Below are minimum direct gap, ionisation energy and electron affinity of 13 films with (001) faces. All values were calculated in GPAW with HSE06@PBE. The structures used here were relaxed with PBE in advance.

<table>
<tr><th>crystal</th><th>crystal structure</th><th>film</th><th>minimum direct gap (eV)</th><th>ionisation energy (eV)</th><th>electron affinity (eV)</th></tr>
<tr><td>NaF(001)</td><td>rock salt</td><td>9.4 Å</td><td>7.657</td><td>8.6</td><td>0.96</td></tr>
<tr><td>CaWO4(001)</td><td>I4_1/a</td><td>11.5 Å</td><td>5.788</td><td>8.8</td><td>3.05</td></tr>
<tr><td>ZrO2(001)</td><td>I4_1/amd</td><td>5.4 Å</td><td>5.639</td><td>7.1</td><td>1.63</td></tr>
<tr><td>HfO2(001)</td><td>–</td><td>13 Å, O at the surface</td><td>5.542</td><td>7.1</td><td>1.76</td></tr>
<tr><td>CsAlBr4(001)</td><td>Pnma</td><td>10.3 Å</td><td>5.509</td><td>7.8</td><td>2.34</td></tr>
<tr><td>ZrHfO4(001)</td><td>P2_1/c</td><td>8.1 Å</td><td>5.064</td><td>7.5</td><td>2.48</td></tr>
<tr><td>TaAlO4(001)</td><td>P2/c</td><td>9.9 Å</td><td>4.825</td><td>8.0</td><td>3.19</td></tr>
<tr><td>MgGeO3(001)</td><td>C2/c</td><td>5.1 Å</td><td>4.545</td><td>7.7</td><td>3.29</td></tr>
<tr><td>CaO(001)</td><td>rock salt</td><td>14.5 Å</td><td>4.324</td><td>5.3</td><td>1.01</td></tr>
<tr><td>RbH(001)</td><td>rock salt</td><td>6.0 Å</td><td>4.137</td><td>4.2</td><td>0.61</td></tr>
<tr><td>MgCdS2(001)</td><td>–</td><td>10 Å, Cd at the surface</td><td>2.947</td><td>5.4</td><td>4.22</td></tr>
<tr><td>Si3Ge(001)</td><td>C2/m</td><td>6.7 Å, H-capped</td><td>2.590</td><td>5.6</td><td>3.19</td></tr>
<tr><td>YN(001)</td><td>rock salt</td><td>4.9 Å</td><td>1.809</td><td>3.7</td><td>1.85</td></tr>
</table>

The largest minimum direct gap belongs to NaF(001), at 7.657 eV. The smallest minimum direct gap belongs to YN(001), at 1.809 eV. Minimum direct gap and ionisation energy tend to rise together. ZrO2(001) is an exception: its minimum direct gap is larger than that of TaAlO4(001) (5.639 eV against 4.825 eV), yet its ionisation energy is lower (7.1 eV against 8.0 eV).